**Calculated band gap, volume per atom and density of crystals of three elements**

The entries in the table are the band gap, volume per atom and density of 11 crystals of three elements, computed with PBE+U in GPAW. The mean atomic mass in the table is not a result of the calculations but follows directly from the chemical formula.

| crystal | structure | mean atomic mass (u) | band gap (eV) | volume per atom (Å³) | density (g/cm³) |
|---|---|---|---|---|---|
| ZrVF6 | Fm-3m | 32.0 | 3.125 | 17.66 | 3.0 |
| ZrNbF6 | Fm-3m | 37.3 | 0.000 | 18.08 | 3.4 |
| MnClF | half-Heusler | 36.5 | 3.522 | 16.93 | 3.6 |
| MgCdF4 | Cmmm | 35.5 | 4.111 | 13.61 | 4.3 |
| CuClF | half-Heusler | 39.3 | 0.000 | 14.94 | 4.4 |
| ZrTaF6 | Fm-3m | 48.3 | 0.000 | 18.13 | 4.4 |
| ZnCdF4 | Cmmm | 42.3 | 2.965 | 13.97 | 5.0 |
| Ti2GeO | Cmmm | 46.1 | 0.000 | 14.68 | 5.2 |
| MnSnO4 | Cmmm | 39.6 | 0.000 | 11.19 | 5.9 |
| NaWO3 | cubic perovskite | 51.0 | 0.000 | 11.95 | 7.1 |
| CuWO3 | cubic perovskite | 59.1 | 0.000 | 11.81 | 8.3 |

The largest volume per atom in the table belongs to ZrTaF6 (18.13 Å³), the smallest to MnSnO4 (11.19 Å³). There is a general tendency in the table for the density to be lower when the volume per atom is larger. ZrTaF6 and MnClF show that the rule can fail. The volume per atom is larger for ZrTaF6 (18.13 Å³) than for MnClF (16.93 Å³), whereas the density is higher for ZrTaF6 (4.4 g/cm³) than for MnClF (3.6 g/cm³). Why is ZrTaF6 denser than MnClF when its volume per atom is larger? The mean atomic mass of ZrTaF6 is 48.3 u, against 36.5 u for MnClF. Because density equals the mean atomic mass divided by the volume per atom, the heavier atoms of ZrTaF6 account for its higher density. One more exception involves Ti2GeO and MgCdF4. If we compare the two, the volume per atom of Ti2GeO is larger, 14.68 Å³ against 13.61 Å³. Its density, however, is higher: 5.2 g/cm³ for Ti2GeO and 4.3 g/cm³ for MgCdF4. We find Ti2GeO to be denser than MgCdF4 even though each of its atoms occupies more room. Its atoms are heavier on average (46.1 u against 35.5 u), and since density is the mean atomic mass over the volume per atom, this is enough to explain the result. Taking the 3 crystals that contain zirconium as one group and the rest as another, the mean volume per atom comes to 17.96 Å³ and 13.63 Å³. The series ZrVF6 17.66 Å³, ZrNbF6 18.08 Å³, ZrTaF6 18.13 Å³ replaces a single element by the next one down its group, and each step raises the volume per atom.